Table of density of states near the Fermi level and degree of spin polarisation near the Fermi level for crystals that contain iron

In the following table, 13 crystals that contain iron are compared by their density of states near the Fermi level and degree of spin polarisation near the Fermi level, as calculated with LDA in FLEUR.

```
crystal	DOS within 0.2 eV of the Fermi level (states/eV per atom)	degree of spin polarisation (%)
Fe2CO (R-3m)	0.946	73
Fe5Co3Ni2 (P4/mmm)	1.178	64
AlFe2Mo (Heusler)	0.951	63
FeNi3 (Cu3Au type)	0.798	60
FeCoNi4Pt2 (Pmmm)	1.344	58
FeCoNi2 (C2/m)	1.237	47
FePt3 (Cu3Au type)	1.279	39
Fe2CoNi (P4/mmm)	1.594	36
FeNi4PdPt2 (Pmmm)	1.275	30
TiFeNi4Pt2 (Pmmm)	0.646	30
Fe2Co2Pt (I4mm)	0.937	14
MnFeNi4Pt2 (Pmmm)	0.982	7
Fe2Pt3 (R-3m)	1.221	0
```

Values of the degree of spin polarisation near the Fermi level extend from 73 % in the case of Fe2CO to 0 % in the case of Fe2Pt3. No clear relation between the degree of spin polarisation near the Fermi level and the density of states near the Fermi level is apparent in this table. A mean degree of spin polarisation near the Fermi level of 25 % is found for the 7 crystals that contain platinum, against 57 % for all others in the table.